For 11 crystals that contain magnesium, the table gives the density, mean nearest-neighbour distance and formation energy as calculated with MACE-MPA-0 in MACE 0.3.16. One column is not a calculated result: the mean atomic mass, which is fixed by the formula.

| crystal | mean atomic mass (u) | density (g/cm³) | mean nearest-neighbour distance (Å) | formation energy (eV/atom) |
|---|---|---|---|---|
| MgCo6Ge6 (P6/mmm) | 62.59 | 7.88 | 2.44 | -0.22 |
| MgCd3 (R-3m) | 90.38 | 6.60 | 3.06 | -0.03 |
| Mg2In2HgSi (Pm) | 84.49 | 6.11 | 2.85 | 0.02 |
| MgCu6O4 (P6_3mc) | 42.69 | 6.08 | 2.00 | -0.51 |
| MgZn3O4 (Pmm2) | 35.56 | 4.78 | 2.00 | -1.87 |
| MgSiSb2 (R3m) | 73.98 | 3.87 | 2.64 | 0.07 |
| MgCdS2 (R3m) | 50.21 | 3.38 | 2.50 | -1.03 |
| Mg3ZnS4 (P4/mmm) | 33.32 | 3.17 | 2.59 | -1.19 |
| MgTiO3 (P4mm) | 24.03 | 3.04 | 1.89 | -2.89 |
| SrMg2FeH8 (P-3m1) | 16.68 | 2.89 | 1.78 | -0.44 |
| NaMgPO3 (Cmcm) | 21.04 | 2.74 | 1.89 | -1.85 |

On the whole, the mean atomic mass is higher where the formation energy is higher. The tendency does not hold for SrMg2FeH8 and MgZn3O4: SrMg2FeH8 has the higher formation energy, -0.44 eV/atom against -1.87 eV/atom, but a lower mean atomic mass, 16.68 u against 35.56 u. A second exception involves MgSiSb2 and MgCd3. MgSiSb2 has the higher formation energy (0.07 eV/atom against -0.03 eV/atom), yet its mean atomic mass of 73.98 u is lower than the 90.38 u found for MgCd3. The formation energy ranges from -2.89 eV/atom for MgTiO3 to 0.07 eV/atom for MgSiSb2.